## Lattice parameter a, formation energy and band gap for a set of crystals with the half-Heusler structure

Calculated lattice parameter a, formation energy and band gap are tabulated for 15 crystals with the half-Heusler structure. Calculations were done with PBEsol in Quantum ESPRESSO 7.5.

```
crystal,a (Å),formation energy (eV/atom),band gap (eV)
TaTlPt,6.2447,-0.061,1.00
TiAlAu,6.0354,-0.455,0.71
NbRhSn,6.1324,-0.506,0.67
TiGaAu,6.0181,-0.432,0.65
ZrInAu,6.4221,-0.531,0.47
ZrIrAs,6.0900,-0.916,0.47
TiInAu,6.2523,-0.315,0.44
NaAgO,5.5922,-0.486,0.00
AlCuPt,5.6843,-0.249,0.00
BeAlB,4.9417,-0.050,0.00
LiAgO,5.3048,-0.649,0.00
MgAgN,5.4447,0.170,0.00
LiHgN,5.4255,0.274,0.00
AlCoCu,5.4691,0.255,0.00
CoSiGe,5.4443,-0.333,0.00
```

Of all entries, ZrInAu has the largest lattice parameter a (6.4221 Å) and BeAlB the smallest (4.9417 Å). A tendency is seen: as the band gap rises, the lattice parameter a mostly rises with it.

Compare TiAlAu (band gap 0.71 eV, lattice parameter a 6.0354 Å) with TiInAu (band gap 0.44 eV, lattice parameter a 6.2523 Å). TiAlAu has the larger band gap, yet the smaller lattice parameter a. The tendency is also broken by NbRhSn and ZrInAu. The band gap of NbRhSn is larger than that of ZrInAu (0.67 eV compared with 0.47 eV), yet NbRhSn shows a smaller lattice parameter a (6.1324 Å compared with 6.4221 Å).